## Calculated elastic constant C12, elastic constant C11 and density of crystals that contain tin

The following table covers 8 crystals that contain tin. The elastic constant C12, elastic constant C11 and density given there were calculated in MACE with MACE-MPA-0+D3(BJ).

| crystal | C12 (GPa) | C11 (GPa) | density (g/cm³) |
|---|---|---|---|
| BaSnO3 (cubic perovskite) | 78.53 | 264.33 | 7.03 |
| Li2SnTeO6 (R3) | 66.68 | 236.17 | 5.64 |
| Sc2CdSnO6 (P-3m1) | 116.59 | 181.60 | 5.24 |
| Ce2CdSnO6 (R3) | 118.04 | 179.12 | 6.56 |
| BeSnAs2 (R3m) | 51.39 | 121.38 | 5.21 |
| MgSn7O8 (I4mm) | 81.63 | 97.56 | 5.70 |
| RbKSn2O3 (R-3m) | 20.58 | 73.05 | 4.21 |
| Sn2TeS3 (R-3m) | 24.39 | 65.54 | 5.11 |

The density is highest for BaSnO3 and lowest for RbKSn2O3, at 7.03 g/cm³ and 4.21 g/cm³. There is a general tendency for the elastic constant C12 to be higher where the density is higher. For BaSnO3 and Sc2CdSnO6 the tendency is reversed. The density is 7.03 g/cm³ for BaSnO3 and 5.24 g/cm³ for Sc2CdSnO6, while the elastic constant C12 is 78.53 GPa and 116.59 GPa, so that the elastic constant C12 of BaSnO3 is lower despite its higher density. For Sc2CdSnO6 and BeSnAs2, the density hardly differs (5.24 g/cm³ against 5.21 g/cm³), while the elastic constant C12 differs clearly (116.59 GPa against 51.39 GPa).

Please bear in mind that some of these crystals exist only on paper, and calculations of this kind cannot show whether all of them can be made.